We calculate the minimum direct gaps of 8 crystals of space group P2_1/c. We use PBE and run the calculations in CP2K 2026.2. The table below shows the results. PBEsol provides the relaxed structures. The calculations here start from them. Mean atomic mass is a property of the formula. It is not an output of the calculations.

| crystal | mean atomic mass (u) | minimum direct gap (eV) |
|---|---|---|
| BaGa2As2 | 85.32 | 1.31 |
| HgPdO2 | 84.75 | 1.09 |
| FeAsS | 54.28 | 0.96 |
| La2MgTiO6 | 44.60 | 3.37 |
| FeSbS | 69.89 | 0.71 |
| MgNb2O6 | 34.01 | 3.35 |
| HgPtO2 | 106.92 | 0.94 |
| HfZn2SnO6 | 52.40 | 2.47 |

Crystals with a higher mean atomic mass mostly have a smaller minimum direct gap. An exception is BaGa2As2 against FeAsS. Its mean atomic mass is higher (85.32 u against 54.28 u), yet its minimum direct gap is larger (1.31 eV against 0.96 eV). The mean minimum direct gap is 2.24 eV for the 5 crystals that contain oxygen and 0.99 eV for all others.